## Crystals of space group P3m1: density and volume per atom

The following table gives density and volume per atom for 8 crystals of space group P3m1, as calculated by UPET at the PET-OMat-S+D3(BJ) level. Mean atomic masses are obtained from the formulas and are independent of the calculations.

| crystal | density (g/cm³) | volume per atom (Å³) | mean atomic mass (u) |
|---|---|---|---|
| SiGePb2N4 | 7.58 | 15.631 | 71.39 |
| W2MoSe2S4 | 7.56 | 18.311 | 83.31 |
| GaTlTeSe | 6.63 | 30.119 | 120.17 |
| Sn3Se4S2 | 5.53 | 24.557 | 81.79 |
| GaIn3TeSe3 | 5.50 | 29.371 | 97.34 |
| Rb2KNb3O9 | 5.10 | 13.747 | 42.18 |
| SiGe3 | 4.61 | 22.161 | 61.49 |
| Mg3HgTe2S2 | 4.43 | 27.777 | 74.10 |

The data show a general tendency for mean atomic mass to increase as volume per atom increases. The tendency does not hold for Mg3HgTe2S2 compared with W2MoSe2S4. Although Mg3HgTe2S2 has the larger volume per atom (27.777 Å³, against 18.311 Å³ for W2MoSe2S4), its mean atomic mass of 74.10 u is lower than the 83.31 u of W2MoSe2S4. Crystals that contain tellurium (3 entries) have a mean volume per atom of 29.089 Å³, the others one of 18.881 Å³.